**Maximum zone-centre phonon frequency without LO shift and band gap of crystals of space group P-3m1**

For 9 crystals of space group P-3m1 we calculated the maximum zone-centre phonon frequency without LO shift and band gap with rev-vdW-DF2, running VASP 6.6.1, and the results are summarised below.

\begin{tabular}{lrr}
\hline
crystal & max. phonon at Γ, no LO shift (cm⁻¹) & band gap (eV) \\
\hline
Al2PN & 490.0 & 0.00 \\
B2PN & 729.1 & 0.00 \\
MoSnS4 & 374.9 & 0.00 \\
ZnHgSe2 & 182.8 & 0.25 \\
HfSnSe4 & 252.6 & 0.31 \\
In2Ge2O5 & 478.3 & 0.31 \\
Ga2Cd2O5 & 504.9 & 0.70 \\
ZnCdSe2 & 189.1 & 0.83 \\
Sc2Ge2O5 & 527.6 & 1.01 \\
\hline
\end{tabular}

Splitting the table, the 3 crystals that contain oxygen give a mean band gap of 0.67 eV, the remainder 0.23 eV. The band gap and the maximum zone-centre phonon frequency without LO shift do not appear to be related here in any clear way.